Calculations with HISS+SOC in the unnamed code provided the band gaps of 6 crystals of two elements, which are summarized in the table below. These calculations start from structures that had previously been relaxed with r2SCAN+rVV10. The mean atomic mass listed in the table is not a calculated result. It follows directly from the chemical formula.

| crystal | structure | band gap (eV) | mean atomic mass (u) |
|---|---|---|---|
| WTe2 | P6_3/mmc | 0.969 | 146 |
| WSe2 | P6_3/mmc | 1.485 | 114 |
| WS2 | P6_3/mmc | 1.638 | 83 |
| Se2C | Pa-3 | 3.375 | 57 |
| Se2C | Cmce | 2.711 | 57 |
| MoO3 | P2_1/m | 3.912 | 36 |

Among these crystals, MoO3 has the largest band gap (3.912 eV), while WTe2 has the smallest (0.969 eV). When the crystals are compared pairwise, the one with the higher mean atomic mass mostly has the smaller band gap. Among the entries, 3 contain tungsten. Their mean band gap is 1.364 eV, compared with 3.333 eV for the rest. The series WS2 1.638 eV, WSe2 1.485 eV, WTe2 0.969 eV replaces one element by the next one down the same group, and the band gap decreases with every step.